For 9 crystals that contain palladium, bulk modulus and longitudinal speed of sound were calculated with EAM, using LAMMPS. The table gives the results. The mean atomic mass is not a calculated result. It follows from the formula.

```
crystal      structure  bulk modulus (GPa)  longitudinal speed of sound (km/s)  mean atomic mass (u)
Fe4Co3Pd          Cmmm                 186                               5.531                  63.3
CoNiPd            I4mm                 164                               4.900                  74.7
Fe3Pd             C2/m                 143                               4.742                  68.5
NiAg2Pd           Pmmm                 143                               4.350                  95.2
Ag6AuPd         P4/mmm                 112                               3.665                 118.8
Fe2Pd            P-6m2                 137                               4.566                  72.7
Co2Ni2CuPd3       Pmm2                 156                               4.693                  77.3
NiPd            P4/nmm                 159                               4.652                  82.6
Co2Ni3Pd2Pt       Pmm2                 183                               4.709                  87.7
```

The longitudinal speed of sound ranges from 3.665 km/s for Ag6AuPd to 5.531 km/s for Fe4Co3Pd. Longitudinal speed of sound and bulk modulus tend to rise together. A higher longitudinal speed of sound usually comes with a higher bulk modulus. The tendency does not always hold. For Fe3Pd, the longitudinal speed of sound is higher than for NiPd (4.742 km/s against 4.652 km/s), and still its bulk modulus is lower (143 GPa against 159 GPa).